Here we collect 10 crystals of space group Imm2 and their mean nearest-neighbour distance, longitudinal speed of sound, bulk modulus and Debye temperature. Every value was calculated with MACE-MPA-0, using MACE.

| crystal | mean nearest-neighbour distance (Å) | longitudinal speed of sound (km/s) | bulk modulus (GPa) | elastic Debye temperature (K) |
|---|---|---|---|---|
| V2SiSnO8 | 1.86 | 8.43 | 224.67 | 684.37 |
| TiTaWC3 | 2.17 | 7.13 | 338.46 | 612.29 |
| Hf2Ti2NbN5 | 2.18 | 6.65 | 262.31 | 530.63 |
| ZrHf3N4 | 2.26 | 6.19 | 259.89 | 513.23 |
| CoTc3 | 2.60 | 6.29 | 293.94 | 427.39 |
| Hf3Sn3N8 | 2.11 | 5.40 | 163.52 | 400.10 |
| Ga7AsP6 | 2.39 | 5.69 | 79.49 | 379.13 |
| NbNiPt | 2.72 | 5.02 | 218.42 | 340.94 |
| Ge2SeS3 | 2.45 | 4.72 | 57.37 | 311.90 |
| BaSrCa2Sb2O | 2.83 | 3.89 | 37.28 | 239.67 |

The Debye temperature ranges from 239.67 K for BaSrCa2Sb2O up to 684.37 K for V2SiSnO8. There is a rough trend that the Debye temperature is higher where the longitudinal speed of sound is higher. CoTc3 and ZrHf3N4 go the other way. Although the longitudinal speed of sound of CoTc3 (6.29 km/s) is higher than that of ZrHf3N4 (6.19 km/s), the Debye temperature of CoTc3 (427.39 K) is lower than that of ZrHf3N4 (513.23 K).